# Density and mean nearest-neighbour distance of crystals of space group I4/mcm: calculated values

The table lists the density and mean nearest-neighbour distance of 9 crystals of space group I4/mcm, as calculated with PBE in GPAW. It should be kept in mind that the mean atomic mass is given by the formula alone.

| crystal | mean atomic mass (u) | density (g/cm³) | mean nearest-neighbour distance (Å) |
|---|---|---|---|
| CaB2C2 | 17 | 2.7 | 1.7736 |
| SrSnO3 | 51 | 6.2 | 2.1832 |
| SrHfO3 | 63 | 7.4 | 2.2019 |
| Nb5Si3 | 69 | 7.0 | 2.5732 |
| Nb5Ge3 | 85 | 8.4 | 2.6716 |
| ZnCd2 | 97 | 7.9 | 2.7971 |
| In2Cu | 98 | 8.0 | 2.8119 |
| Nb5Sn3 | 103 | 8.7 | 2.8215 |
| LiInTe2 | 94 | 5.3 | 2.9961 |

The lowest density was calculated for CaB2C2 and the highest for Nb5Sn3, with values of 2.7 g/cm³ and 8.7 g/cm³ respectively. A tendency is seen for the mean atomic mass to rise with the density: a higher density mostly goes with a higher mean atomic mass.

One exception is given by SrHfO3, whose density (7.4 g/cm³) is higher than that of LiInTe2 (5.3 g/cm³) while its mean atomic mass (63 u) is lower than that of LiInTe2 (94 u). Heavier atoms are found in LiInTe2 than in SrHfO3, yet LiInTe2 is the less dense. Density equals the mean atomic mass divided by the volume per atom, and the volume per atom of LiInTe2, 29.7 Å³, is sufficiently larger than that of SrHfO3, 14.0 Å³, to explain this. A mean density of 8.0 g/cm³ is found for the 3 crystals that contain niobium, compared with 6.2 g/cm³ for the rest. A steady rise of the density is found down the group in the series Nb5Si3 7.0 g/cm³, Nb5Ge3 8.4 g/cm³, Nb5Sn3 8.7 g/cm³.